# Exercise: comparing mean nearest-neighbour distance, ionisation energy and minimum direct gap across films that contain tin

The values in the table are not measured but calculated: mean nearest-neighbour distance, ionisation energy and minimum direct gap for 10 films that contain tin, obtained with PBEsol in VASP 6.6.1.

| crystal | crystal structure | film | mean nearest-neighbour distance (Å) | ionisation energy (eV) | minimum direct gap (eV) |
|---|---|---|---|---|---|
| HfSnS4(100) | P2_1 | 12.4 Å | 2.446 | 6.48 | 0.6 |
| SnS2(110) | I-42d | 12.2 Å | 2.362 | 6.48 | 1.5 |
| Zr3Sn2O10(100) | – | 9 Å, Sn at the surface | 2.082 | 5.63 | 0.8 |
| BaSnS2(010) | P2_1/c | 12.0 Å | 2.684 | 3.78 | 1.8 |
| Sn3PbO8(100) | Cmmm | 10.2 Å | 2.045 | 7.29 | 0.6 |
| Ca2ZrSnS6(010) | P2_1/c | 7.0 Å | 2.469 | 5.88 | 1.3 |
| SrSnS2(110) | – | 8 Å, Sn at the surface | 2.766 | 5.23 | 1.0 |
| SnSiO4(010) | Cmmm | 6.4 Å | 1.850 | 7.57 | 1.7 |
| SnO2(001) | Fd-3m | 9.0 Å | 2.078 | 6.39 | 1.2 |
| Hf3Sn3Se4O8(010) | – | 7 Å, Se at the surface | 2.144 | 5.78 | 0.9 |

For this set, the minimum direct gap and the mean nearest-neighbour distance appear to be unrelated.